# Crystals of two elements compared by bulk modulus and Fermi velocity

What follows is a table of 7 crystals of two elements. For each, the bulk modulus and Fermi velocity come from calculations with rVV10, carried out in Quantum ESPRESSO 7.5.

```
crystal  structure  bulk modulus (GPa)  mean Fermi velocity (×10⁵ m/s)
ZrN      rock salt              241.74                             9.8
AlPt     CsCl type              173.62                             9.1
ZrAs     rock salt              113.25                             7.0
AlRh     CsCl type              186.71                             4.8
ZrSi     rock salt              110.10                             4.4
LaMg     CsCl type               36.56                             3.5
LaIn     CsCl type               50.68                             3.3
```

There is a general tendency in the table for a higher bulk modulus to go along with a higher Fermi velocity. The tendency does not hold everywhere. Compared with AlPt, AlRh has a higher bulk modulus (186.71 GPa against 173.62 GPa) but a lower Fermi velocity (4.8 ×10⁵ m/s against 9.1 ×10⁵ m/s). No crystal here exceeds ZrN in Fermi velocity, which reaches 9.8 ×10⁵ m/s, and none falls below LaIn, at 3.3 ×10⁵ m/s.